Here are 12 point defects in crystals that contain zinc with their change in volume per atom and maximum gap near the Fermi level, calculated with r2SCAN+D3(BJ)-ATM using the unnamed code.

\begin{tabular}{lrrrr}
\hline
crystal & crystal structure & defect & change in volume (\%) & max. gap near the Fermi level (eV) \\
\hline
Zn3CdO4 & P3m1 & 4.17\% Al & -0.367 & 0.229 \\
ZnSiO3 & R-3 & 12.5\% Sn & 3.557 & 4.184 \\
Sr2ZnBiP & P2\_1/m & Sb-doped, cell of 30 atoms & -0.470 & 0.610 \\
InGaZnO4 & R3m & Re-doped, cell of 28 atoms & 2.313 & 1.245 \\
Cu2ZnSnSe4 & I-4 & Mg-doped, cell of 40 atoms & -0.671 & 0.256 \\
ScZnInO4 & R3m & Sn-doped, cell of 28 atoms & 0.858 & 2.014 \\
ZnCdTe2 & R3m & 25\% Al & -0.325 & 1.221 \\
ZnS & wurtzite & Ir-doped, cell of 36 atoms & 0.263 & 1.048 \\
ZnSnO3 & R-3 & Ge-doped, cell of 40 atoms & 2.035 & 1.337 \\
ZnF2 & rutile & Al-doped, cell of 48 atoms & 0.281 & 4.212 \\
NaZnP & P4/nmm & Li-doped, +3\% biaxial strain in the (001) plane, cell of 24 atoms & -0.107 & 1.032 \\
ZnGeO3 & Pnma & Ga-doped, cell of 40 atoms & 0.671 & 2.874 \\
\hline
\end{tabular}

Crystals with a larger change in volume per atom mostly have a larger maximum gap near the Fermi level as well, though not in every case. Re-doped InGaZnO4 doesn't follow this. Its change in volume per atom is larger than that of Al-doped ZnF2 (2.313 % against 0.281 %), yet its maximum gap near the Fermi level, 1.245 eV, is smaller than the 4.212 eV of Al-doped ZnF2.

On average, the change in volume per atom is 1.511 % for the 6 crystals that contain oxygen and −0.171 % for the others. In terms of change in volume per atom, the range runs from −0.671 % for Mg-doped Cu2ZnSnSe4 up to 3.557 % for ZnSiO3 with 12.5% Sn.